Mean nearest-neighbour distance and band gap for a set of crystals that contain magnesium

For 9 crystals that contain magnesium, the table gives the mean nearest-neighbour distance and band gap as calculated with PBE+D4 in CP2K 2026.2.

```
crystal	mean nearest-neighbour distance (Å)	band gap (eV)
MgZnTe2 (R3m)	2.684	1.202
Mg5ZnO6 (Cmmm)	2.124	2.504
MgCdS2 (R-3m)	2.633	1.402
MgCdTe2 (R3m)	2.803	1.180
MgAu (CsCl type)	2.839	0.000
Mg4ZnCd3Te8 (R3m)	2.756	1.174
RbKMg2F6 (Fm-3m)	2.223	6.827
MgSiN2 (R3m)	1.787	1.596
MgHgS2 (P-4m2)	2.488	1.077
```

The largest mean nearest-neighbour distance belongs to MgAu (2.839 Å), the smallest mean nearest-neighbour distance to MgSiN2 (1.787 Å). The band gap tends to fall as the mean nearest-neighbour distance rises. MgZnTe2 and MgHgS2 run against this tendency. MgZnTe2 has the larger mean nearest-neighbour distance, 2.684 Å against 2.488 Å, but its band gap, 1.202 eV, is larger than the 1.077 eV of MgHgS2.

Calculated with PBE+D4, band gaps usually come out smaller than measured.